**Calculated ionisation energy, electron affinity and minimum direct gap of sheets that contain selenium**

Using HSE06 as implemented in VASP, the ionisation energy, electron affinity and minimum direct gap were computed for 9 sheets that contain selenium. The table summarizes these values. Before these calculations, the structures had been relaxed with PBE+D3(BJ).

```json
[
  {"crystal": "GeAsSe", "form": "single layer", "ionisation energy (eV)": 6.243, "electron affinity (eV)": 3.5, "minimum direct gap (eV)": 2.801},
  {"crystal": "InSe", "form": "turned 180°, Se over a hollow", "ionisation energy (eV)": 6.010, "electron affinity (eV)": 4.3, "minimum direct gap (eV)": 1.785},
  {"crystal": "ZrHf3Se8", "form": "single layer", "ionisation energy (eV)": 5.995, "electron affinity (eV)": 4.8, "minimum direct gap (eV)": 1.165},
  {"crystal": "GaSe", "form": "2 layers", "ionisation energy (eV)": 5.929, "electron affinity (eV)": 3.6, "minimum direct gap (eV)": 2.426},
  {"crystal": "P2Se3", "form": "2 layers", "ionisation energy (eV)": 5.833, "electron affinity (eV)": 3.4, "minimum direct gap (eV)": 2.625},
  {"crystal": "PtSe2", "form": "parallel, Se over Se", "ionisation energy (eV)": 5.793, "electron affinity (eV)": 4.4, "minimum direct gap (eV)": 1.573},
  {"crystal": "Sb4Te3Se3", "form": "single layer", "ionisation energy (eV)": 5.345, "electron affinity (eV)": 4.4, "minimum direct gap (eV)": 1.264},
  {"crystal": "WSe2", "form": "4 layers", "ionisation energy (eV)": 5.229, "electron affinity (eV)": 3.7, "minimum direct gap (eV)": 2.055},
  {"crystal": "BiSb3Te5Se", "form": "2 layers", "ionisation energy (eV)": 4.881, "electron affinity (eV)": 4.3, "minimum direct gap (eV)": 0.646}
]
```

The values of electron affinity span the interval between P2Se3, at 3.4 eV, and ZrHf3Se8, at 4.8 eV. A larger electron affinity usually goes together with a smaller minimum direct gap in this table. Not every pair follows this rule. With 4.4 eV against 4.3 eV, PtSe2 has a larger electron affinity than BiSb3Te5Se, but its minimum direct gap is larger: 1.573 eV compared with 0.646 eV.